## Films with (110) faces that contain sulfur: surface energy, band gap, ionisation energy and electron affinity

The following table gives calculated values of surface energy, band gap, ionisation energy and electron affinity for 13 films with (110) faces that contain sulfur. All calculations used r2SCAN and were run in the unnamed code.

| crystal | crystal structure | film | surface energy (J/m²) | band gap (eV) | ionisation energy (eV) | electron affinity (eV) |
|---|---|---|---|---|---|---|
| LaSO(110) | Cmce | 13.4 Å | 0.969 | 2.1 | 3.698 | 1.628 |
| Pb7SeS6(110) | C2/m | 8.3 Å | 0.365 | 1.4 | 4.864 | 3.429 |
| Cu2SiS3(110) | Cmc2_1 | 10.9 Å | 0.452 | 1.4 | 5.460 | 4.045 |
| Li2S(110) | antifluorite | 8.1 Å | 0.580 | 4.1 | 5.606 | 1.474 |
| TaAgS3(110) | Cmcm | 6.5 Å | 0.806 | 0.6 | 5.617 | 5.029 |
| TiS2(110) | Pca2_1 | 12.7 Å | 0.348 | 0.8 | 5.702 | 4.942 |
| InAgS2(110) | Pna2_1 | 10.6 Å | 0.533 | 1.1 | 6.030 | 4.905 |
| SnSeS(110) | Imma | 8.0 Å | 0.327 | 1.0 | 6.052 | 5.050 |
| Cd2SeS(110) | I-42d | 4.2 Å | 0.347 | 2.4 | 6.098 | 3.709 |
| AgGaS2(110) | I-42d | 10.0 Å | 0.460 | 2.1 | 6.208 | 4.100 |
| CdS(110) | zinc blende | 18.5 Å | 0.465 | 1.8 | 6.252 | 4.469 |
| ZnS(110) | zinc blende | 11.6 Å | 0.549 | 2.9 | 6.319 | 3.407 |
| SiS2(110) | I-42d | 7.8 Å | 0.667 | 2.7 | 7.014 | 4.288 |

The largest band gap in the table belongs to Li2S(110), with 4.1 eV. The smallest belongs to TaAgS3(110), with 0.6 eV. The electron affinity and the band gap tend to run in opposite directions: where the electron affinity is larger, the band gap is usually smaller. Compare SiS2(110) and Pb7SeS6(110): the electron affinity is 4.288 eV for SiS2(110) and 3.429 eV for Pb7SeS6(110), so SiS2(110) has the larger electron affinity. Its band gap, however, is larger: 2.7 eV against 1.4 eV.